Films with (110) faces: minimum direct gap, surface energy and electron affinity

Below you'll find the minimum direct gap, surface energy and electron affinity of 19 films with (110) faces. Everything was calculated in Quantum ESPRESSO 7.5 at the PBEsol level.

```
crystal        crystal structure    film  minimum direct gap (eV)  surface energy (J/m²)  electron affinity (eV)
HfNiSi(110)         half-Heusler   4.0 Å                     0.24                   2.39                   3.774
MgSiN2(110)                I-42d   4.9 Å                     2.25                   2.22                   3.051
GaN(110)             zinc blende   9.6 Å                     1.66                   1.94                   4.250
ZrSiO4(110)             I4_1/amd   7.0 Å                     4.32                   1.27                   3.581
GaAlN2(110)               P4/mmm  10.4 Å                     1.40                   1.22                   3.728
Sc2InN3(110)              I4/mmm   6.8 Å                     1.31                   1.14                   2.829
ScAlGaN3(110)               I4mm   4.3 Å                     1.30                   1.08                   2.873
AlP(110)             zinc blende   5.8 Å                     0.50                   1.06                   5.265
In3As2P(110)              C222_1   5.7 Å                     1.24                   0.64                   3.547
TiO2(110)                 rutile  13.0 Å                     2.07                   0.53                   5.353
BaZnF4(110)               Cmc2_1   4.0 Å                     4.98                   0.45                   1.941
ZnSe(110)            zinc blende  12.0 Å                     1.70                   0.41                   3.965
InSb(110)            zinc blende   4.6 Å                     1.32                   0.38                   3.768
SnS(110)                    Pnma   7.5 Å                     1.08                   0.36                   4.145
CdSe(110)            zinc blende  17.2 Å                     0.95                   0.34                   4.715
CdCN2(110)                 I-42d   6.9 Å                     2.97                   0.28                   3.508
RbH(110)               rock salt   8.4 Å                     2.62                   0.27                   0.875
RbBr(110)              rock salt   9.7 Å                     3.82                   0.21                   1.700
Cs2PdF6(110)               Fm-3m  12.6 Å                     2.04                   0.14                   5.065
```

If you try to line up surface energy against minimum direct gap here, no pattern really shows up.